Below are 9 point defects in crystals that contain oxygen with their outward shift of the neighbours and maximum shift of a host atom. The values come from calculations with MACE-MPA-0, run in MACE 0.3.16.

| crystal | crystal structure | defect | mean outward shift of neighbours (Å) | max. shift of a host atom (Å) |
|---|---|---|---|---|
| BaTiO3 | cubic perovskite | O vacancy, cell of 34 atoms | 0.224 | 0.22 |
| MgNiO2 | R-3m | Ni vacancy, cell of 27 atoms | 0.145 | 0.15 |
| GeSnO4 | Pmn2_1 | O vacancy (next to 2 Ge and 1 Sn), cell of 23 atoms | 0.033 | 0.21 |
| MgZn4CdO6 | P2/m | Cd-on-Zn antisite (site 2 of 2), cell of 24 atoms | 0.104 | 0.11 |
| Li2WSnO6 | R3 | W vacancy, cell of 39 atoms | 0.223 | 0.41 |
| HfO2 | I4_1/amd | O vacancy, cell of 29 atoms | 0.163 | 0.17 |
| SiGe2SnO8 | C2/m | O vacancy (next to 2 Ge and 1 Sn), cell of 35 atoms | -0.146 | 0.63 |
| Zn2CdO3 | P3m1 | Cd-on-Zn antisite (site 1 of 4), cell of 36 atoms | 0.180 | 0.19 |
| Zr3GeO8 | I-42m | Zr-on-Ge antisite, cell of 48 atoms | 0.210 | 0.21 |

The outward shift of the neighbours and the maximum shift of a host atom show no clear relation in this table. The outward shift of the neighbours ranges from -0.146 Å for the O vacancy in SiGe2SnO8 to 0.224 Å for the O vacancy in BaTiO3.